Crystals that contain yttrium: band gap, volume per atom and formation energy

Below are band gap, volume per atom and formation energy for 9 crystals that contain yttrium. These are calculated values, obtained with PBE in SIESTA 5.4.2.

```
crystal	structure	band gap (eV)	volume per atom (Å³)	formation energy (eV/atom)
YSc4N5	R-3m	0.0	12.2	-2.0779
CaYMg4	F-43m	0.0	26.8	-0.1052
YAl2BSb4	P3m1	0.0	29.9	0.0589
YTaW4	F-43m	0.0	18.8	0.0998
Y5Pd2Bi	I4/mcm	0.0	26.5	-0.7162
Y2In3N5	I4/mmm	0.2	14.0	-0.7203
YSc2InN4	Cmme	0.7	12.8	-1.4757
YNbO4	I4_1/a	3.7	12.7	-3.2441
YSc2AlO6	R3	4.3	11.8	-3.3726
```

A larger volume per atom tends to go with a higher formation energy. This is a tendency, not a strict rule. The tendency does not hold for CaYMg4 and YTaW4. Here CaYMg4 has the larger volume per atom, 26.8 Å³ against 18.8 Å³, but a lower formation energy, −0.1052 eV/atom against 0.0998 eV/atom. Compare YSc2InN4 (volume per atom 12.8 Å³, formation energy −1.4757 eV/atom) with YNbO4 (volume per atom 12.7 Å³, formation energy −3.2441 eV/atom). The volumes per atom are close, the formation energies clearly differ.

Calculated with PBE, band gaps tend to come out smaller than measured.